Computed electron affinity and minimum direct gap for films with (100) faces that contain selenium

For 9 films with (100) faces that contain selenium, the electron affinity and minimum direct gap were calculated with HSE03 using VASP 6.6.1, and the results are given in the table. The crystal structures had previously been relaxed with PBEsol.

| crystal | crystal structure | film | electron affinity (eV) | minimum direct gap (eV) |
|---|---|---|---|---|
| LaCuSeO(100) | P4/nmm | 8.0 Å | 1.861 | 2.3 |
| Zn5TeSe2S2(100) | Imm2 | 6.0 Å | 3.498 | 2.2 |
| MgHg2SeS2(100) | I-4m2 | 4.2 Å | 3.827 | 2.2 |
| Zn3CdHgSe5(100) | Imm2 | 8.2 Å | 3.945 | 1.9 |
| Te2Se(100) | C2 | 10.8 Å | 4.051 | 0.9 |
| Ag2Se(100) | P2_12_12_1 | 9.0 Å | 4.065 | 1.9 |
| Hg3Te2Se(100) | I-4m2 | 9.1 Å | 4.316 | 1.0 |
| GaInSe2(100) | Pmn2_1 | 6.0 Å | 4.848 | 1.1 |
| GaCu2BSe4(100) | I-4 | 10.8 Å | 4.994 | 0.9 |

The electron affinity is largest for GaCu2BSe4(100) (4.994 eV) and smallest for LaCuSeO(100) (1.861 eV). Across the table, a larger minimum direct gap mostly coincides with a smaller electron affinity. An exception to this tendency is provided by GaInSe2(100) and Te2Se(100): GaInSe2(100) has the larger minimum direct gap of the two (1.1 eV against 0.9 eV), yet its electron affinity (4.848 eV) is larger than that of Te2Se(100) (4.051 eV).